### Crystals that contain silicon: density of states near the Fermi level and density

The table below lists the density of states near the Fermi level and density of 17 crystals that contain silicon, calculated with PBE in VASP. For clarity, the mean atomic mass is derived from the formula and is not a calculated result.

| crystal | mean atomic mass (u) | DOS within 0.2 eV of the Fermi level (states/eV per atom) | density (g/cm³) |
|---|---|---|---|
| MnSi (zinc blende) | 41.5 | 0.62 | 3.47 |
| HfNbSi4 (F222) | 64.0 | 0.23 | 6.89 |
| Co3PdSi2Ge2 (Pm) | 60.6 | 0.42 | 7.55 |
| Pt2SiGe (Pmn2_1) | 122.7 | 0.25 | 12.64 |
| NbWSi4 (C2/m) | 64.8 | 0.26 | 7.58 |
| Ta3Co2NiSi3 (P3m1) | 89.3 | 0.42 | 9.76 |
| Nb2Si2C3 (I4/mmm) | 39.7 | 0.51 | 5.69 |
| ZrVSiGe (Pmm2) | 60.7 | 0.89 | 6.07 |
| Ni2PtIrSi4 (Pm) | 77.1 | 0.29 | 9.36 |
| CoNiSiGe (P4mm) | 54.6 | 0.58 | 7.50 |
| Si3Ge2PbC2 (Pm) | 57.6 | 0.30 | 5.46 |
| SiSn2Pb (Pmm2) | 118.2 | 0.12 | 5.78 |
| SrZrNi4Si4 (P4mm) | 52.6 | 0.60 | 5.76 |
| Ru3Si (Fm-3m) | 82.8 | 1.31 | 10.06 |
| SiGe2Sn3 (P3m1) | 88.2 | 0.14 | 5.01 |
| Pt4SiGe (P-6m2) | 146.8 | 0.45 | 15.63 |
| Zr2HfTaSi4 (Pmmm) | 81.8 | 0.52 | 7.78 |

As a rule, though not without exceptions, a higher density goes together with a higher mean atomic mass in this table. An exception is Co3PdSi2Ge2: its density (7.55 g/cm³) is higher than that of SiGe2Sn3 (5.01 g/cm³), yet its mean atomic mass (60.6 u) is lower than that of SiGe2Sn3 (88.2 u). The density of SiGe2Sn3 is lower than that of Co3PdSi2Ge2 despite its heavier atoms, because those atoms take up more room: a volume per atom of 29.3 Å³ against 13.3 Å³. Density is the mean atomic mass divided by the volume per atom, and here the difference in volume outweighs the difference in mass. Likewise, NbWSi4 has a higher density than SiSn2Pb (7.58 g/cm³ compared with 5.78 g/cm³), while the mean atomic mass of NbWSi4, 64.8 u, is lower than the 118.2 u found for SiSn2Pb. For SiSn2Pb, the higher mean atomic mass is outweighed by a larger volume per atom, 34.0 Å³ as opposed to 14.2 Å³ for NbWSi4. As density is mean atomic mass over volume per atom, this accounts for SiSn2Pb being the less dense crystal. The 3 crystals that contain platinum have a mean density of 12.54 g/cm³, against 6.74 g/cm³ for the others. The density ranges from 3.47 g/cm³ for MnSi to 15.63 g/cm³ for Pt4SiGe. The densities from PBE are usually slightly too low, since its volumes are slightly larger than measured.